Table 1 lists the outward shift of the neighbours, maximum gap near the Fermi level and defect formation energy of 13 point defects in crystals that contain gallium. I calculated all values with PBEsol in GPAW 26.7.0.

| crystal | crystal structure | defect | mean outward shift of neighbours (Å) | max. gap near the Fermi level (eV) | defect formation energy (eV) |
|---|---|---|---|---|---|
| GaAlAs2 | Cm | As vacancy (site 1 of 8), cell of 31 atoms | -0.2 | 0.202 | 3.14 |
| Ga5SbAs4 | Cm | Sb-on-As antisite (site 2 of 4), cell of 30 atoms | 0.1 | 0.207 | 0.45 |
| GaBSbAs | R3m | Sb-on-Ga antisite, cell of 28 atoms | 0.2 | 0.214 | 2.65 |
| Ga2CdSe4 | I-4 | Ga vacancy (site 1 of 2), cell of 34 atoms | -0.5 | 0.243 | 3.35 |
| Ga8Se5S3 | – | S vacancy (site 1 of 3), sheet, cell of 31 atoms | -0.2 | 0.712 | 2.87 |
| Ga5CuSe8 | P-42m | Ga vacancy (site 2 of 2), cell of 27 atoms | -0.1 | 0.764 | 2.73 |
| GaAl3As4 | R3m | Al vacancy (site 3 of 3), −2% biaxial strain in the (0001) plane, cell of 31 atoms | -0.2 | 0.849 | 3.57 |
| Ga2AsP | R3m | As-on-P antisite, cell of 28 atoms | 0.1 | 0.887 | 0.12 |
| Ga2CS | R3m | S-on-C antisite, cell of 28 atoms | 0.4 | 1.154 | -0.69 |
| Al2GaAs3 | Cc | Al-on-Ga antisite, cell of 36 atoms | 0.0 | 1.355 | -0.26 |
| Ga4TeSeS2 | – | Ga vacancy (next to 1 Ga, 2 S and 1 Se), sheet, cell of 31 atoms | -0.3 | 1.467 | 2.68 |
| LiGaS2 | Pmn2_1 | S vacancy (next to 3 Ga and 1 Li), cell of 31 atoms | 0.0 | 1.571 | 2.90 |
| AlGaTe2 | – | Al-on-Ga antisite, sheet, cell of 36 atoms | 0.0 | 1.825 | 0.02 |

As a rule, though not without exception, a crystal with a higher defect formation energy has a smaller outward shift of the neighbours here. I find a departure from this tendency in the Sb-on-Ga antisite in GaBSbAs and the Al-on-Ga antisite in Al2GaAs3. The defect formation energy is 2.65 eV for the Sb-on-Ga antisite in GaBSbAs and -0.26 eV for the Al-on-Ga antisite in Al2GaAs3, so it is higher for the Sb-on-Ga antisite in GaBSbAs, yet the outward shift of the neighbours of the Sb-on-Ga antisite in GaBSbAs, 0.2 Å, is larger than the 0.0 Å of the Al-on-Ga antisite in Al2GaAs3. Averaged over the 4 crystals that contain selenium, the outward shift of the neighbours is -0.3 Å. For the other crystals the mean is 0.0 Å.

All defects are neutral, and their energies refer to atoms exchanged with the pure elements.